Minimum optical phonon frequency, maximum zone-centre phonon frequency without LO shift and volume per atom of crystals that contain arsenic

Below are 8 crystals that contain arsenic. Their minimum optical phonon frequency, maximum zone-centre phonon frequency without LO shift and volume per atom were calculated using PET-OMAD-S as implemented in UPET. Unlike the other columns, the mean atomic mass comes straight from the formula rather than from the calculations.

```
crystal,min. optical phonon at Γ (cm⁻¹),mean atomic mass (u),"max. phonon at Γ, no LO shift (cm⁻¹)",volume per atom (Å³)
Al2InSb2As (P3m1),38.9,81,321,28.684
Ta2Nb4AsP5 (Imm2),56.8,80,385,15.800
Ga5SbAs4 (Imm2),55.4,77,255,23.785
Al2Ga2InAs5 (I-4m2),47.4,68,369,23.850
Nb2BAs (P6_3/mmc),116.0,68,611,14.606
BiAsO4 (P-4m2),-151.7,58,569,12.540
Ga7As3N4 (R3m),39.3,55,608,15.722
Al4AsP3 (P-43m),107.3,34,420,21.035
```

The volume per atom generally runs against the maximum zone-centre phonon frequency without LO shift: where one is higher, the other is usually smaller. The tendency does not hold for Al2InSb2As against Ga5SbAs4: the maximum zone-centre phonon frequency without LO shift is higher for Al2InSb2As (321 cm⁻¹ against 255 cm⁻¹), whereas its volume per atom is larger (28.684 Å³ against 23.785 Å³). Of the crystals listed, 3 contain aluminium. Their mean volume per atom is 24.523 Å³, compared with 16.491 Å³ for the rest. Negative entries in the phonon table are imaginary frequencies. They show that the structure is not stable as it stands.